Minimum direct gaps for crystals that contain gallium

The minimum direct gaps of 18 crystals that contain gallium in this table come from HSE06@PBE calculations in GPAW 26.7.0. Structures had been relaxed with PBEsol before these calculations. Unlike the other columns, mean atomic mass needs no calculation beyond the formula.

| crystal | minimum direct gap (eV) | mean atomic mass (u) |
|---|---|---|
| Ga8AsP7 (R3) | 0.58 | 53.10 |
| AlGaIn2Sb4 (Pmm2) | 0.72 | 101.67 |
| GaIn2As2P (Cm) | 0.82 | 80.03 |
| Al2GaBAs4 (Cm) | 0.87 | 54.27 |
| GaB2SbAs2 (I-4m2) | 0.91 | 60.49 |
| GaInAsP (I2_12_12_1) | 1.13 | 72.61 |
| Ga2AsCl (Pmn2_1) | 1.66 | 62.45 |
| Ga3In2N5 (C2) | 1.74 | 50.88 |
| Al4GaSb5 (Imm2) | 1.74 | 78.65 |
| Y3GaN4 (Cmmm) | 1.79 | 49.06 |
| YAlGa2P4 (Pm) | 1.86 | 47.40 |
| Ga5In3N8 (Pm) | 1.90 | 50.32 |
| Ga3InN4 (Amm2) | 1.93 | 47.50 |
| Ba2TaGaN4 (P4mm) | 2.14 | 72.67 |
| AlGa4InN6 (P3m1) | 2.19 | 42.06 |
| Y3Al2GaN6 (P3m1) | 2.77 | 39.54 |
| AlGaO3 (Pmn2_1) | 4.34 | 28.94 |
| Al3GaO6 (R3) | 6.76 | 24.67 |

The minimum direct gap and the mean atomic mass tend to move in opposite directions: a larger minimum direct gap mostly comes with a lower mean atomic mass. The trend fails for Al4GaSb5 against Ga8AsP7. Minimum direct gap: 1.74 eV and 0.58 eV. Mean atomic mass: 78.65 u and 53.10 u. So Al4GaSb5 has the larger minimum direct gap, yet its mean atomic mass is higher. A further exception: Ba2TaGaN4 has a larger minimum direct gap than Ga3In2N5, 2.14 eV against 1.74 eV, but its mean atomic mass is higher, 72.67 u against 50.88 u. The largest minimum direct gap belongs to Al3GaO6 (6.76 eV), the smallest to Ga8AsP7 (0.58 eV).

Calculations of this kind leave open whether all these crystals can be made. Some exist only on paper.